Listed below are 15 indium-doped crystals that contain carbon with their change in volume per atom, substitution energy and distance to the site's neighbours, all calculated with PET-OMat-S in UPET.

| crystal | crystal structure | defect | change in volume (%) | substitution energy (eV) | mean distance to neighbours (Å) |
|---|---|---|---|---|---|
| SiPbC2 | P-4m2 | In-doped, cell of 32 atoms | −0.64 | −0.919 | 2.2274 |
| Si3Ge2SnC2 | P3m1 | In-doped, cell of 32 atoms | −0.30 | 0.004 | 2.2633 |
| Si4SnC5 | P3m1 | In-doped, cell of 40 atoms | −0.04 | 0.823 | 2.1419 |
| TaSiC2 | P3m1 | In-doped, cell of 36 atoms | 0.61 | 1.406 | 2.2372 |
| MgCN2 | R-3m | In-doped, cell of 64 atoms | 0.91 | 2.892 | 2.2711 |
| Si3GeSnC3 | P3m1 | In-doped, cell of 32 atoms | 0.98 | 0.005 | 2.8037 |
| TiTaAlC | P-3m1 | In-doped, cell of 32 atoms | 1.11 | 0.453 | 3.0185 |
| Al4C3 | R-3m | In-doped, cell of 63 atoms | 1.13 | 2.242 | 2.0827 |
| Nb2AlC | P6_3/mmc | In-doped, cell of 32 atoms | 1.14 | 0.502 | 3.0454 |
| Si2GeSnC2 | P3m1 | In-doped, cell of 36 atoms | 1.28 | 1.458 | 2.2054 |
| TiMoCN | P3m1 | In-doped, cell of 36 atoms | 1.91 | 2.711 | 2.3106 |
| SiC | zinc blende | In-doped, cell of 54 atoms | 2.04 | 4.194 | 2.1265 |
| Si6GeC5 | Pmm2 | In-doped, cell of 48 atoms | 2.12 | 2.403 | 2.1840 |
| W2Si3C5 | R3m | In-doped, cell of 40 atoms | 2.61 | 3.116 | 2.1701 |
| Si3GeC2 | Cm | In-doped, cell of 24 atoms | 3.37 | 2.076 | 2.1889 |

As a rule, though not always, the entries with a larger change in volume per atom also show a higher substitution energy. In-doped Si2GeSnC2 and In-doped MgCN2 run against this tendency: In-doped Si2GeSnC2 has the larger change in volume per atom of the two (1.28 % against 0.91 %), yet its substitution energy is lower (1.458 eV against 2.892 eV). Of the entries, 4 contain tin. Their mean substitution energy is 0.573 eV, against 1.916 eV for the remainder. In-doped SiC has the highest substitution energy in the table, at 4.194 eV, and In-doped SiPbC2 the lowest, at −0.919 eV.